# Results for crystals that contain phosphorus: formation energy and net spin moment per atom

The table lists the formation energy and net spin moment per atom of 16 crystals that contain phosphorus, all calculated with PBEsol in VASP. Whether each of these crystals can actually be made is not settled by such calculations, and some are known only on paper.

```
crystal       structure  formation energy (eV/atom)  net moment per atom (μB)
Fe3NiP            Pm-3m                      0.5210                      1.45
MnP4             I4/mmm                      0.0970                      0.31
BaMnAsP          I4/mmm                     −0.7415                      0.00
InFe2P             P2_1                     −0.0942                      0.55
BaSrFe4P3Br3       Amm2                     −0.6502                      0.83
FeNiPBr            P3m1                     −0.2157                      0.06
EuCo2P2          I4/mmm                     −1.0351                      1.58
Sr2Fe4P3Br3        Amm2                     −0.6114                      0.82
FeCo4W3P4            Pm                     −0.5568                      0.22
FeCoP             P-62m                     −0.6444                      0.70
Mn2PCl               Cm                     −0.1384                      0.00
Ti2Co12P7           P-6                     −0.8312                      0.23
CaCoNiP2          I-4m2                     −0.9167                      0.13
Hf2Co12P7           P-6                     −0.8857                      0.19
MnFeP2               Cm                     −0.7451                      0.13
MnCdPI               Cm                     −0.0847                      0.00
```

We find no clear link between the net spin moment per atom and the formation energy for this set of crystals. The 5 crystals that contain manganese have a mean net spin moment per atom of 0.09 μB, the others one of 0.61 μB.